# Data on crystals that contain chlorine: mean nearest-neighbour distance, band gap and formation energy

This table collects calculated mean nearest-neighbour distance, band gap and formation energy for 16 crystals that contain chlorine, obtained with PBEsol as implemented in GPAW 26.7.0.

| crystal | mean nearest-neighbour distance (Å) | band gap (eV) | formation energy (eV/atom) |
|---|---|---|---|
| Ti4Pb2Cl2O9 (C2/m) | 2.046 | 2.01 | -2.47 |
| LaYCl6 (P-6) | 2.831 | 4.00 | -2.44 |
| Ca2ZnCl2O2 (I4/mmm) | 2.313 | 1.90 | -2.29 |
| BaCdCl2F2 (R-3m) | 2.454 | 3.18 | -2.12 |
| Ca3SbCl3 (Pm-3m) | 2.943 | 1.69 | -1.91 |
| PbClF (P4/nmm) | 2.698 | 3.28 | -1.81 |
| KTlCl2 (P-3m1) | 3.126 | 3.50 | -1.46 |
| CsRbTlBiCl6 (F-43m) | 2.972 | 1.64 | -1.45 |
| Cs2SnPbBr4Cl2 (I4/mmm) | 3.059 | 0.77 | -1.43 |
| NaAgCl2 (P4/mmm) | 2.743 | 1.13 | -1.14 |
| Cs4As3Cl3 (Cm) | 3.023 | 0.46 | -1.08 |
| CsAuBr2Cl (Cm) | 2.690 | 0.29 | -1.05 |
| Sc3Ge2Cl (P-3m1) | 2.674 | 0.00 | -1.00 |
| Sc3Si2Cl (P-3m1) | 2.654 | 0.00 | -0.90 |
| In2Pd3PCl (R3m) | 2.443 | 0.00 | -0.46 |
| CuAu2Cl3 (P-3m1) | 2.592 | 0.00 | 0.00 |

Across the table, band gap and formation energy tend to move in opposite directions: where the band gap is larger, the formation energy is mostly lower. This does not hold for KTlCl2 and Ca2ZnCl2O2. The band gap of KTlCl2 is larger (3.50 eV against 1.90 eV), while its formation energy is higher (-1.46 eV/atom against -2.29 eV/atom). For formation energy, the extremes are CuAu2Cl3 with 0.00 eV/atom and Ti4Pb2Cl2O9 with -2.47 eV/atom.